Films with (0001) faces compared by band gap, electron affinity and ionisation energy

Calculations with TPSS, run in VASP, supplied the band gap, electron affinity and ionisation energy of the 8 films with (0001) faces collected in the table below. The crystal structures used here had previously been brought to equilibrium with PBEsol.

| crystal | crystal structure | film | band gap (eV) | electron affinity (eV) | ionisation energy (eV) |
|---|---|---|---|---|---|
| Si3F(0001) | – | 10 Å, H-capped, F at the surface | 0.75 | 5.665 | 6.419 |
| AlCoO3(0001) | R-3 | 8.6 Å | 1.64 | 5.410 | 7.052 |
| Si3Cl(0001) | – | 10 Å, H-capped, Cl at the surface | 0.80 | 4.763 | 5.563 |
| SiO2(0001) | P3_221 | 9.1 Å | 3.97 | 4.433 | 8.404 |
| Si3Br(0001) | – | 10 Å, H-capped, Br at the surface | 0.75 | 4.430 | 5.179 |
| SiSn(0001) | P6_3/mmc | 13.8 Å, H-capped | 0.55 | 4.069 | 4.619 |
| Si3H(0001) | – | 10 Å, H-capped, H at the surface | 0.95 | 3.737 | 4.687 |
| Si3N4(0001) | P6_3/m | 7.3 Å | 2.06 | 3.709 | 5.770 |

As a rule, crystals with a larger band gap here also have a higher ionisation energy, though the pattern is not without exceptions. Not every crystal follows suit. Although Si3H(0001) exceeds Si3F(0001) in band gap, with 0.95 eV against 0.75 eV, its ionisation energy of 4.687 eV is lower than that of Si3F(0001), which is 6.419 eV. At one end of the range stands SiO2(0001), whose band gap of 3.97 eV is the largest here. At the other end is SiSn(0001), with 0.55 eV.